Calculated mean nearest-neighbour distance and density of crystals of space group R3m

In the table below, 10 crystals of space group R3m are listed together with their mean nearest-neighbour distance and density, which were calculated with MACE-MPA-0+D3(BJ) using MACE. The mean atomic mass is determined by the formula alone and does not come from the calculations.

| crystal | mean nearest-neighbour distance (Å) | density (g/cm³) | mean atomic mass (u) |
|---|---|---|---|
| Sc2O3 | 2.06 | 3.717 | 28 |
| NaNbO3 | 2.03 | 4.236 | 33 |
| ZrSiC2 | 1.98 | 4.541 | 36 |
| ScAlCdO4 | 2.04 | 4.768 | 35 |
| In4P3N | 2.40 | 5.083 | 71 |
| Zn3AlInO6 | 1.99 | 5.396 | 39 |
| B2SbAs | 2.11 | 5.729 | 55 |
| ZnSnN2 | 2.05 | 6.395 | 53 |
| BiSb3Te5S | 2.99 | 6.769 | 124 |
| WTeSe | 2.61 | 9.833 | 130 |

The lowest density is obtained for Sc2O3, with 3.717 g/cm³, and the highest for WTeSe, with 9.833 g/cm³. For most entries, a higher density is accompanied by a higher mean atomic mass.

An exception is found in ZnSnN2 and In4P3N: ZnSnN2 has the higher density of the two (6.395 g/cm³ against 5.083 g/cm³), yet its mean atomic mass is lower than that of In4P3N (53 u against 71 u). In4P3N is the less dense of the two although its atoms are heavier. This is explained by the larger volume per atom of In4P3N, 23.1 Å³ against 13.8 Å³ for ZnSnN2. Since density is the mean atomic mass divided by the volume per atom, the larger volume outweighs the larger mass. Taken together, the 4 crystals that contain oxygen give a mean density of 4.529 g/cm³, the remaining ones a mean of 6.392 g/cm³.